## Formation energy, band gap on the k-point mesh and maximum atomic spin moment for crystals that contain rubidium

The data set covers 8 crystals that contain rubidium. Their formation energy, band gap on the k-point mesh and maximum atomic spin moment are computed values, from PBE+U calculations run in VASP. Gaps under 0.1 eV are given as zero. The mean atomic mass is not a calculated result. It follows directly from the chemical formula.

```
crystal,mean atomic mass (u),formation energy (eV/atom),gap on the k-point mesh (eV),max. spin moment of an atom (μB)
Cs3RbFeO3 (P-1),73.5,-1.41,1.4,3.7
Cs2RbMnO3 (P2_12_12_1),64.9,-1.61,1.0,3.7
Rb2Mn2Ge2O7 (P-31m),41.4,-2.07,2.0,4.6
Rb2V2In2O7 (P-31m),47.3,-2.10,0.9,1.9
Rb2Zn3NiF10 (P-1),38.5,-2.64,3.4,1.8
Rb2InFeF6 (Fm-3m),45.6,-2.70,1.9,4.4
Rb2Mn3AgF12 (R-3m),37.3,-2.73,0.5,3.9
Rb3FeF5 (P4/mbm),45.2,-2.78,3.8,3.8
```

There is a broad tendency for a higher formation energy to go with a higher mean atomic mass. The trend does not hold for Rb2Mn2Ge2O7 and Rb2InFeF6. Although Rb2Mn2Ge2O7 has the higher formation energy of the two (-2.07 eV/atom versus -2.70 eV/atom), its mean atomic mass of 41.4 u is lower than that of Rb2InFeF6 (45.6 u). Across the set, formation energy ranges from -2.78 eV/atom for Rb3FeF5 to -1.41 eV/atom for Cs3RbFeO3.